# Computed ionisation energy and maximum atomic spin moment for films that contain lanthanum

We calculated the ionisation energy and maximum atomic spin moment of 7 films that contain lanthanum with PBE, using the unnamed plane-wave code, and collect the results here.

| crystal | crystal structure | film | ionisation energy (eV) | max. spin moment of an atom (μB) |
|---|---|---|---|---|
| Na5La3Dy2O10(110) | – | 8 Å, Dy at the surface | 2.87 | 4.762 |
| Na5La3Sm2O10(110) | – | 8 Å, Sm at the surface | 2.94 | 4.889 |
| La2ScFeO6(11-20) | P-6m2 | 7.6 Å | 3.20 | 3.349 |
| LaErO3(11-20) | P3m1 | 3.8 Å | 4.04 | 2.838 |
| La2AlFeO6(11-20) | R-3 | 8.3 Å | 4.78 | 3.720 |
| La2NiSnO6(010) | P2_1/c | 11.6 Å | 4.86 | 1.538 |
| LiLa2RuO6(010) | P2_1/c | 8.7 Å | 4.90 | 1.472 |

The ionisation energy and the maximum atomic spin moment tend to move in opposite directions, so a higher ionisation energy usually comes with a smaller maximum atomic spin moment. The trend does not hold for Na5La3Sm2O10(110) and Na5La3Dy2O10(110). With 2.94 eV against 2.87 eV, Na5La3Sm2O10(110) has the higher ionisation energy, and still its maximum atomic spin moment, at 4.889 μB, is larger than that of Na5La3Dy2O10(110), at 4.762 μB. Of all the crystals listed, LiLa2RuO6(010) has the highest ionisation energy (4.90 eV) and Na5La3Dy2O10(110) the lowest (2.87 eV).